Each row of the table is one of 10 crystals that contain niobium, and the columns give the formation energy and density. These values were obtained by calculation with AM05 in VASP.

\begin{tabular}{lrrr}
\hline
crystal & structure & formation energy (eV/atom) & density (g/cm³) \\
\hline
NbAlRu2 & P4/mmm & -0.57 & 9.3 \\
Nb3Sb & Pm-3n & -0.36 & 9.3 \\
Nb5VSn2 & P-4m2 & -0.19 & 8.8 \\
NbCo6Si2Ge4 & P-6m2 & -0.46 & 8.3 \\
TaNbMo2P4 & P3m1 & -0.90 & 8.3 \\
TaNbSe8 & P422 & -0.55 & 6.8 \\
NbP & I4\_1md & -1.11 & 6.7 \\
Nb2AlC & P6\_3/mmc & -0.55 & 6.5 \\
NbBiSe4 & Cmmm & -0.31 & 6.2 \\
TiNbPC & P4/mmm & -0.59 & 5.9 \\
\hline
\end{tabular}

Knowing the density of a crystal in this table tells you little about its formation energy. For TaNbSe8, the density is 6.8 g/cm³ and the formation energy is -0.55 eV/atom. For NbP, the density is 6.7 g/cm³, close to that of TaNbSe8, but the formation energy is -1.11 eV/atom.